# Table of mean nearest-neighbour distance and density of states near the Fermi level for films with (100) faces

The table below lists the mean nearest-neighbour distance and density of states near the Fermi level of 11 films with (100) faces, as I calculated them with PBEsol in Quantum ESPRESSO.

```
crystal         crystal structure                    film  mean nearest-neighbour distance (Å)  DOS within 0.2 eV of the Fermi level (states/eV per atom)
NiPtMo(100)                  Imm2                   6.7 Å                                 2.53                                                        1.1
TiWSi2(100)                Pmn2_1                   4.0 Å                                 2.50                                                        0.9
GaRu3(100)                 I4/mmm                   3.7 Å                                 2.49                                                        0.9
Cd3Os4Si3(100)               C2/m                  21.0 Å                                 2.51                                                        0.8
TiO(100)                     C2/m                   7.9 Å                                 2.03                                                        0.7
TiSi(100)                    Cmmm                   7.2 Å                                 2.61                                                        0.7
NiSi(100)                       –  8 Å, Si at the surface                                 2.26                                                        0.6
TaNbN2(100)                  Imm2                   7.3 Å                                 2.13                                                        0.5
CoPdGe2(100)               Pmn2_1                  10.2 Å                                 2.34                                                        0.5
HfNbO4(100)               P-42_1m                   7.2 Å                                 1.94                                                        0.4
MgGaN(100)                 P4/nmm                   7.9 Å                                 1.93                                                        0.2
```

In most pairs of crystals, the one with the higher density of states near the Fermi level also has the larger mean nearest-neighbour distance. One deviation concerns TiWSi2(100) and TiSi(100): with 0.9 states/eV per atom against 0.7 states/eV per atom, TiWSi2(100) has the higher density of states near the Fermi level, yet its mean nearest-neighbour distance, 2.50 Å, is smaller than the 2.61 Å of TiSi(100).